The table holds calculated band gap, surface energy and ionisation energy for 8 films with (0001) faces. All runs used PBEsol in Quantum ESPRESSO.

```
crystal       crystal structure    film  band gap (eV)  surface energy (J/m²)  ionisation energy (eV)
SiO2(0001)               P3_221  10.9 Å            3.8                  2.379                    8.37
Ga3NO3(0001)             P6_3/m   4.7 Å            0.8                  1.230                    5.47
In2O3(0001)                R-3c  12.1 Å            1.3                  1.195                    6.38
Ga2O3(0001)                R-3c   6.7 Å            3.1                  1.019                    7.19
Sc2O3(0001)               P-3m1   5.6 Å            4.0                  0.609                    7.12
LaCl3(0001)              P6_3/m  10.8 Å            3.9                  0.402                    6.88
RbSn3(0001)            P6_3/mmc   5.4 Å            0.5                  0.258                    3.48
Bi(0001)                   R-3m   3.9 Å            0.5                  0.250                    4.70
```

Crystals with a larger band gap mostly have a higher ionisation energy as well, though not in every case. I note an exception in Sc2O3(0001) and SiO2(0001). The band gap is 4.0 eV for Sc2O3(0001) and 3.8 eV for SiO2(0001), and the ionisation energy is 7.12 eV and 8.37 eV, so the ionisation energy of Sc2O3(0001) is lower.